**Calculated Debye temperature and elastic constant C33 of crystals of four elements**

Each of the 9 crystals of four elements below appears with its Debye temperature and elastic constant C33, computed with MACE-MPA-0 in MACE 0.3.16.

```
crystal	structure	elastic Debye temperature (K)	C33 (GPa)
In4CdAs4Se	R3m	202.6	90.0
Al4GeSb2Te	I-42m	265.5	74.0
HfSi4Ge2C3	I-4m2	326.6	177.2
Ba2Sn3PbO9	P4/mmm	444.6	249.2
Li5TiAs2N	P4/mmm	457.9	160.8
Y2AlInO6	R3	500.9	231.7
MnFe2Co2Ni7	P-4m2	506.3	276.2
ScAlGa2O6	P-6m2	525.5	291.2
BaSr2Ti3O9	P-3m1	637.9	324.1
```

Of all entries, BaSr2Ti3O9 has the highest elastic constant C33 (324.1 GPa) and Al4GeSb2Te the lowest (74.0 GPa). On the whole, the Debye temperature follows the elastic constant C33, with a higher elastic constant C33 usually accompanied by a higher Debye temperature. Compared with Al4GeSb2Te, In4CdAs4Se has the higher elastic constant C33 (90.0 GPa against 74.0 GPa), but its Debye temperature, 202.6 K, is lower than the 265.5 K of Al4GeSb2Te. A mean elastic constant C33 of 274.1 GPa holds for the 4 crystals that contain oxygen, against 155.6 GPa for all others.